Table: minimum optical phonon frequency and elastic constant C33 for crystals of space group P3m1 that contain carbon

The table below lists the minimum optical phonon frequency and elastic constant C33 of 16 crystals of space group P3m1 that contain carbon, all calculated with PET-OMat-S in UPET 0.3.1.

\begin{tabular}{lrr}
\hline
crystal & min. optical phonon at Γ (cm⁻¹) & C33 (GPa) \\
\hline
Si4SnPbC4 & 19.10 & 76.4 \\
Si2SnPbC2 & 23.67 & 62.9 \\
Si5Ge3C4 & 23.87 & 128.3 \\
MoSnPbC & 34.47 & 48.9 \\
NbSi2SnC2 & 49.42 & 331.6 \\
NbSnPbC & 50.12 & 105.6 \\
Ge4SnC3 & 58.22 & 223.9 \\
Hf5NbCN5 & 66.46 & 405.1 \\
Si5PbC6 & 67.45 & 433.5 \\
CrW3CN3 & 70.26 & 714.3 \\
HfSi3C4 & 74.56 & 411.6 \\
Ta2Mo4CN5 & 76.86 & 711.7 \\
Hf2NbCN2 & 92.89 & 395.5 \\
Ti2CrSiC4 & 107.94 & 206.2 \\
VSi3C4 & 119.79 & 435.2 \\
ZrWC & 141.50 & 365.9 \\
\hline
\end{tabular}

There is a rough trend in the table: a higher minimum optical phonon frequency mostly comes with a higher elastic constant C33. For ZrWC and CrW3CN3 the rule breaks down. The minimum optical phonon frequency is 141.50 cm⁻¹ for ZrWC and 70.26 cm⁻¹ for CrW3CN3, while the elastic constant C33 is 365.9 GPa for ZrWC and 714.3 GPa for CrW3CN3, so the elastic constant C33 of ZrWC is lower. If we take only the 6 crystals that contain tin, the minimum optical phonon frequency averages 39.17 cm⁻¹. Over the remaining crystals it averages 84.16 cm⁻¹. Of all the entries, ZrWC has the highest minimum optical phonon frequency, at 141.50 cm⁻¹, and Si4SnPbC4 has the lowest, at 19.10 cm⁻¹.